Below you'll find minimum direct gaps of 14 crystals that contain oxygen, as calculated with WC in Quantum ESPRESSO 7.5. Before these runs, all structures were relaxed with PBE. Mean atomic masses are taken from the formulas rather than calculated.

```
crystal    structure  mean atomic mass (u)  minimum direct gap (eV)
CaCu2O2     I4_1/amd                    40                     1.49
SnO2          P3_221                    50                     1.85
Rb3AuO2         R-3c                    81                     1.91
Ga2O3           Ia-3                    37                     2.21
ZrTiO4      P2_12_12                    34                     2.67
LuAlGa2O6         Cm                    44                     2.78
Hf3SnO8         Amm2                    65                     2.80
LuYSc2O6       P-6m2                    45                     3.15
Li8TiO6          R-3                    13                     3.51
La3LuO6           Cm                    69                     3.84
HfO2          rutile                    70                     3.89
ZrO2          Pca2_1                    41                     3.92
LaLuY2O6        P3m1                    59                     4.11
ZrSi3O8         C222                    25                     4.46
```

For CaCu2O2 the minimum direct gap is 1.49 eV, the smallest in the set, whereas ZrSi3O8 reaches 4.46 eV, the largest. There's no obvious connection between mean atomic mass and minimum direct gap in these numbers.